## Calculated distance to the site's neighbours and change in volume per atom of magnesium-doped crystals that contain oxygen

The table below gives the distance to the site's neighbours and change in volume per atom of 10 magnesium-doped crystals that contain oxygen, calculated with r2SCAN in VASP 6.6.1.

| crystal | crystal structure | defect | mean distance to neighbours (Å) | change in volume (%) |
|---|---|---|---|---|
| Cu2O | Pn-3m | Mg-doped, cell of 24 atoms | 1.91 | 2.1 |
| Ag2CO3 | P2_1/m | Mg-doped, cell of 36 atoms | 1.98 | 0.6 |
| LiNiO2 | I4_1/amd | Mg-doped, cell of 32 atoms | 2.01 | 1.8 |
| SrTiO3 | cubic perovskite | Mg-doped, cell of 35 atoms | 2.03 | 1.3 |
| TiVO3 | R3c | Mg-doped, cell of 40 atoms | 2.07 | -0.1 |
| Na3AgO2 | Ibam | Mg-doped, cell of 24 atoms | 2.07 | 0.3 |
| ZnSnO3 | R32 | Mg-doped, cell of 40 atoms | 2.11 | -0.2 |
| SrCO3 | R-3c | Mg-doped, cell of 40 atoms | 2.16 | -6.2 |
| NaBiO3 | R-3 | Mg-doped, cell of 30 atoms | 2.17 | -2.2 |
| NaIO4 | I4_1/a | Mg-doped, cell of 24 atoms | 2.35 | -5.0 |

- There is a general tendency for the change in volume per atom to be smaller where the distance to the site's neighbours is larger.
- This does not hold for Mg-doped LiNiO2 and Mg-doped Ag2CO3. The distance to the site's neighbours of Mg-doped LiNiO2 is larger, at 2.01 Å against 1.98 Å, but its change in volume per atom is larger, at 1.8 % against 0.6 %.
- The distance to the site's neighbours is 2.16 Å for Mg-doped SrCO3 and 2.17 Å for Mg-doped NaBiO3, practically the same. The change in volume per atom, by contrast, is -6.2 % and -2.2 % respectively.
- Of the crystals in the table, Mg-doped Cu2O has the largest change in volume per atom, at 2.1 %, and Mg-doped SrCO3 has the smallest change in volume per atom, at -6.2 %.